Listed here are the volumes per atom of 11 crystals of three elements, as obtained from PBEsol calculations run in Quantum ESPRESSO 7.5. One column, the mean atomic mass, comes from the formula rather than from the calculations.

```
crystal       structure  volume per atom (Å³)  mean atomic mass (u)
TiNbO4             Pnc2                 10.91                 34.13
AlPtW6             Pm-3                 15.35                165.64
Hf3TaC4           P-43m                 15.09                 95.56
Sc3Co2Ge3          Cmcm                 15.93                 58.83
Zn3Se2S          Cmc2_1                 21.25                 64.36
CsPbBr3            Amm2                 39.23                115.96
TlAuPd2         Heusler                 16.79                153.55
Ni3Pt2Ru3          P4mm                 12.70                108.68
Ge3Te2Se          P-3m1                 24.24                 92.01
SrAg2Se2          P-3m1                 23.70                 92.26
LiMgSn     half-Heusler                 21.27                 49.98
```

Of the crystals in the table, CsPbBr3 has the largest volume per atom (39.23 Å³) and TiNbO4 the smallest (10.91 Å³). In this table, the volume per atom and the mean atomic mass show no clear relation. With a volume per atom of 15.35 Å³ for AlPtW6 and 15.09 Å³ for Hf3TaC4, the two are almost equal in volume per atom. Their mean atomic mass, however, differs clearly: 165.64 u against 95.56 u.